**Films with (100) faces: minimum direct gap and mean nearest-neighbour distance**

Here you find 10 films with (100) faces with their minimum direct gap and mean nearest-neighbour distance, all calculated with PBE using VASP.

| crystal | crystal structure | film | minimum direct gap (eV) | mean nearest-neighbour distance (Å) |
|---|---|---|---|---|
| Mg3Br4F2(100) | I4/mmm | 15.7 Å | 3.48 | 2.2819 |
| ZrTiO4(100) | C2/m | 10.3 Å | 2.08 | 1.9806 |
| Mg4ZnS5(100) | C2/m | 5.3 Å | 1.57 | 2.2986 |
| Al3SbAs2(100) | I-4m2 | 4.2 Å | 1.48 | 2.4613 |
| In2SbAs(100) | Pmn2_1 | 4.5 Å | 1.41 | 2.6877 |
| Al4GaAs2P3(100) | Imm2 | 7.9 Å | 1.37 | 2.3733 |
| Cd3Hg2Te4Se(100) | I-4m2 | 7.0 Å | 0.97 | 2.7757 |
| ZnHg4Te5(100) | I-4m2 | 7.0 Å | 0.78 | 2.7776 |
| RbCuTe(100) | P4/nmm | 4.7 Å | 0.46 | 2.7895 |
| Al4InSb5(100) | Imm2 | 6.7 Å | 0.37 | 2.7077 |

The largest minimum direct gap in the table belongs to Mg3Br4F2(100) (3.48 eV), the smallest to Al4InSb5(100) (0.37 eV). On the whole, mean nearest-neighbour distance falls as minimum direct gap rises in this table, though not in every case. There are exceptions, such as ZnHg4Te5(100) and Al4InSb5(100): ZnHg4Te5(100) has the larger minimum direct gap (0.78 eV against 0.37 eV), yet its mean nearest-neighbour distance is larger (2.7776 Å against 2.7077 Å). The 3 crystals that contain tellurium have a mean minimum direct gap of 0.74 eV. For the others the mean is 1.68 eV.